Lattice parameter a, basal-plane phonon-limited hole mobility at 300 K, elastic constant C33 and elastic constant C13 of crystals of space group P-3m1 that contain nitrogen

For 8 crystals of space group P-3m1 that contain nitrogen I calculated the lattice parameter a, basal-plane phonon-limited hole mobility at 300 K, elastic constant C33 and elastic constant C13 with PBEsol in Quantum ESPRESSO 7.5. The results are in the table that follows. For the mobility, the bands were fitted to HSE06 in VASP, and the electron–phonon couplings come from a GGA in Quantum ESPRESSO.

| crystal | a (Å) | basal-plane phonon-limited hole mobility at 300 K (cm²/(V s)) | C33 (GPa) | C13 (GPa) |
|---|---|---|---|---|
| AlIn2N3 | 3.1435 | 52.30 | 424 | 96.40 |
| Al2InN3 | 3.0031 | 29.53 | 530 | 85.43 |
| Sc2AlN3 | 3.0755 | 253.70 | 485 | 97.42 |
| Y2AlN3 | 3.2845 | 167.15 | 378 | 96.69 |
| Li2ZrN2 | 3.2584 | 104.40 | 205 | 58.48 |
| Zr2SN2 | 3.5930 | 195.30 | 261 | 102.38 |
| ScIn2N3 | 3.2569 | 149.17 | 356 | 99.69 |
| AlGa2N3 | 2.9460 | 52.00 | 565 | 82.97 |

I see a tendency for the elastic constant C13 to follow the basal-plane phonon-limited hole mobility at 300 K: where the basal-plane phonon-limited hole mobility at 300 K is higher, the elastic constant C13 is mostly higher too. One exception is Li2ZrN2: its basal-plane phonon-limited hole mobility at 300 K is higher than that of Al2InN3 (104.40 cm²/(V s) against 29.53 cm²/(V s)), yet its elastic constant C13 is lower (58.48 GPa against 85.43 GPa). Sc2AlN3 has the highest basal-plane phonon-limited hole mobility at 300 K in the table, at 253.70 cm²/(V s), and Al2InN3 the lowest basal-plane phonon-limited hole mobility at 300 K, at 29.53 cm²/(V s).